# Computed maximum shift of a host atom, gap between filled and empty levels and defect formation energy for a set of oxygen interstitials

The table below lists the maximum shift of a host atom, gap between filled and empty levels and defect formation energy of 15 oxygen interstitials, all calculated with r2SCAN in VASP.

<table>
<tr><th>crystal</th><th>crystal structure</th><th>defect</th><th>max. shift of a host atom (Å)</th><th>gap between filled and empty levels (eV)</th><th>defect formation energy (eV)</th></tr>
<tr><td>HfO2</td><td>I4_1/amd</td><td>O interstitial, cell of 31 atoms</td><td>0.73</td><td>4.82</td><td>6.726</td></tr>
<tr><td>Si3GeO8</td><td>C2</td><td>O interstitial, cell of 25 atoms</td><td>0.81</td><td>4.73</td><td>2.043</td></tr>
<tr><td>Al2O3</td><td>C2/m</td><td>O interstitial, cell of 31 atoms</td><td>0.34</td><td>4.45</td><td>2.367</td></tr>
<tr><td>K2ZrO3</td><td>Pnma</td><td>O interstitial, cell of 25 atoms</td><td>0.35</td><td>4.22</td><td>0.142</td></tr>
<tr><td>ZrO2</td><td>rutile</td><td>O interstitial, cell of 25 atoms</td><td>0.71</td><td>4.15</td><td>6.831</td></tr>
<tr><td>MgO</td><td>wurtzite</td><td>O interstitial, cell of 37 atoms</td><td>0.75</td><td>4.08</td><td>7.293</td></tr>
<tr><td>SiGe3O8</td><td>C2</td><td>O interstitial, cell of 25 atoms</td><td>0.68</td><td>3.60</td><td>1.980</td></tr>
<tr><td>ZrHf2TiO8</td><td>I-42m</td><td>O interstitial, cell of 25 atoms</td><td>0.76</td><td>3.48</td><td>1.851</td></tr>
<tr><td>KInS2</td><td>R-3m</td><td>O interstitial, cell of 29 atoms</td><td>0.24</td><td>2.26</td><td>-0.931</td></tr>
<tr><td>GaInO3</td><td>R3c</td><td>O interstitial, cell of 41 atoms</td><td>0.93</td><td>2.26</td><td>2.243</td></tr>
<tr><td>AlGaIn2O6</td><td>Cm</td><td>O interstitial, cell of 31 atoms</td><td>0.80</td><td>2.25</td><td>1.400</td></tr>
<tr><td>MgZn2O3</td><td>Cm</td><td>O interstitial, cell of 37 atoms</td><td>0.77</td><td>2.19</td><td>1.473</td></tr>
<tr><td>MgCdS2</td><td>R-3m</td><td>O interstitial, cell of 29 atoms</td><td>0.69</td><td>2.02</td><td>-0.789</td></tr>
<tr><td>Zn3CdSeS3</td><td>P3m1</td><td>O interstitial, cell of 33 atoms</td><td>0.55</td><td>1.28</td><td>-0.089</td></tr>
<tr><td>Sc3Al3WO12</td><td>R3</td><td>O interstitial, cell of 39 atoms</td><td>0.43</td><td>0.00</td><td>2.510</td></tr>
</table>

Knowing the defect formation energy of a crystal here tells us little about its maximum shift of a host atom, since the two do not appear to be related in any clear way. The 3 crystals that contain sulfur have a mean maximum shift of a host atom of 0.49 Å, the others one of 0.67 Å. Defect energies are for neutral defects, with atoms exchanged with the pure elements.